## Crystals of space group Pnma: band gap and Poisson's ratio

This table records the band gap and Poisson's ratio calculated for 7 crystals of space group Pnma. VASP was used with PBE throughout.

```
crystal  band gap (eV)  Poisson's ratio
MgAgP             0.00            0.396
CoReP             0.00            0.331
PtSi              0.00            0.328
YCoO3             0.34            0.295
MgCuP             0.00            0.282
Li3NO4            5.36            0.276
LiMgP             0.56            0.228
```

In most cases, a larger band gap went with a lower Poisson's ratio. The tendency did not hold for YCoO3 and MgCuP. YCoO3 had a band gap of 0.34 eV and a Poisson's ratio of 0.295, while MgCuP had 0.00 eV and 0.282, so the larger band gap came with the higher Poisson's ratio. Of the crystals in the table, MgAgP had the highest Poisson's ratio, at 0.396, and LiMgP the lowest, at 0.228.